Computed density, formation energy and mean nearest-neighbour distance for a set of crystals of space group P2_1/m that contain nitrogen

For 6 crystals of space group P2_1/m that contain nitrogen we collect here the density, formation energy and mean nearest-neighbour distance, obtained from calculations with PBEsol in Quantum ESPRESSO 7.5. Unlike the other columns, the mean atomic mass is not calculated but read off from the formula.

| crystal | density (g/cm³) | formation energy (eV/atom) | mean nearest-neighbour distance (Å) | mean atomic mass (u) |
|---|---|---|---|---|
| Sc2InN3 | 5.888 | -1.32 | 2.2223 | 41.1 |
| Zr2TiN3 | 6.852 | -1.93 | 2.1811 | 45.4 |
| Nb2CrMoN2 | 8.685 | -0.92 | 2.0907 | 60.3 |
| Ga2InN3 | 6.572 | -0.07 | 1.9693 | 49.4 |
| Ge2SiN4 | 4.642 | -0.54 | 1.7780 | 32.8 |
| Si2GeN4 | 3.955 | -0.90 | 1.7490 | 26.4 |

The mean nearest-neighbour distance spans a range from 1.7490 Å for Si2GeN4 to 2.2223 Å for Sc2InN3. Crystals with a larger mean nearest-neighbour distance mostly show a lower formation energy, even if a few do not follow this pattern. One exception is Ga2InN3: its mean nearest-neighbour distance of 1.9693 Å is larger than that of Si2GeN4 (1.7490 Å), but its formation energy, -0.07 eV/atom, is higher than the -0.90 eV/atom of Si2GeN4.